Crystals of space group I-42m that contain arsenic: lattice parameter a and elastic constant C33

I ran 10 crystals of space group I-42m that contain arsenic through MACE at the MACE-MPA-0 level. The table gives their lattice parameter a and elastic constant C33.

```
crystal,a (Å),C33 (GPa)
In2CdGeAs4,6.1419,62.5
BeCdPb2As4,6.1092,62.6
In4SbAsP2,6.1895,69.9
ZnBePb2As4,5.9328,70.9
BeCdSn2As4,5.9667,71.4
In4As3P,6.1357,74.8
ZnBeSn2As4,5.8220,88.5
ZnBeSi2As4,5.4620,111.0
Al4As3P,5.6605,121.8
Al4AsP3,5.5443,128.9
```

If you sort by elastic constant C33, the lattice parameter a mostly drops as you go. A higher elastic constant C33 tends to mean a smaller lattice parameter a. ZnBePb2As4 and In4As3P are a counterexample. With 74.8 GPa against 70.9 GPa, In4As3P has the higher elastic constant C33. But its lattice parameter a is larger: 6.1357 Å, against 5.9328 Å for ZnBePb2As4. The mean lattice parameter a is 6.1557 Å for the 3 crystals that contain indium. For all others it is 5.7854 Å. Keep in mind that some of these crystals exist only on paper. The calculations do not tell us whether all of them can be made.